Values of band gaps for crystals that contain iodine

This table lists the band gaps of 10 crystals that contain iodine, calculated with r2SCAN+D4 in VASP 6.6.1. All geometries were relaxed with r2SCAN+D3(BJ) first, and the values here were calculated on those. No calculation is needed for the mean atomic mass, since the formula fixes it.

```
crystal          mean atomic mass (u)  band gap (eV)
InTeI (P2_1/c)                  123.1          1.987
AsI3 (R-3)                      113.9          2.363
CdI2 (P6_3mc)                   122.1          2.649
ZnI2 (P4_2/nmc)                 106.4          2.897
CdI2 (P4_2/nmc)                 122.1          2.618
PI5 (P4/nmm)                    110.9          0.000
HgI2 (P4_2/nmc)                 151.5          1.485
GaCuI4 (P2/m)                   106.8          0.000
MgI2 (P4_2/nmc)                  92.7          3.964
CuI2 (P4_2/nmc)                 105.8          0.000
```

The series ZnI2 2.897 eV, CdI2 (P4_2/nmc) 2.618 eV, HgI2 1.485 eV swaps one element for the next one down its group, and each time the band gap goes down. For this set, the band gap and the mean atomic mass look largely unrelated.